Using SevenNet-0 as implemented in SevenNet 0.13.0, the change in volume per atom and distance to the site's neighbours of 12 point defects in crystals that contain bismuth were calculated. The results are shown below.

| crystal | crystal structure | defect | change in volume (%) | mean distance to neighbours (Å) |
|---|---|---|---|---|
| Li2BiAsO6 | R3 | Si-doped, cell of 40 atoms | -1.12 | 1.835 |
| Bi2SeO2 | I4/mmm | Ge-doped, cell of 25 atoms | -0.88 | 2.110 |
| BiVO4 | I4_1/a | Si-doped, cell of 24 atoms | -7.77 | 2.139 |
| Cd2Ag3BiO6 | C2/m | S-doped, cell of 36 atoms | 2.45 | 2.517 |
| K2AgBi | Cmcm | 25% Ge | -2.36 | 2.561 |
| LuPtBi | half-Heusler | 25% Ni | -2.71 | 2.819 |
| In5BiSb4 | Imm2 | 12.5% Se | -0.65 | 2.831 |
| NaBiSeS | R3m | Sr-doped, cell of 28 atoms | 1.46 | 3.034 |
| Bi | R-3m | 6.25% Pb | 0.05 | 3.196 |
| TlBiTe2 | R-3m | Cd-doped, cell of 28 atoms | -2.11 | 3.236 |
| YbBiSb | Amm2 | Ge-doped, cell of 36 atoms | -0.72 | 3.472 |
| LuBi2ClO4 | P4/mmm | S-doped, cell of 32 atoms | -2.11 | 3.570 |

- Among these crystals, S-doped LuBi2ClO4 has the largest distance to the site's neighbours, at 3.570 Å, and Si-doped Li2BiAsO6 the smallest, at 1.835 Å.
- For the crystals listed, the change in volume per atom and the distance to the site's neighbours appear to be unrelated in any clear way.
- For the 5 crystals in the table that contain oxygen, the mean distance to the site's neighbours comes to 2.434 Å. The remaining crystals have a mean of 3.021 Å.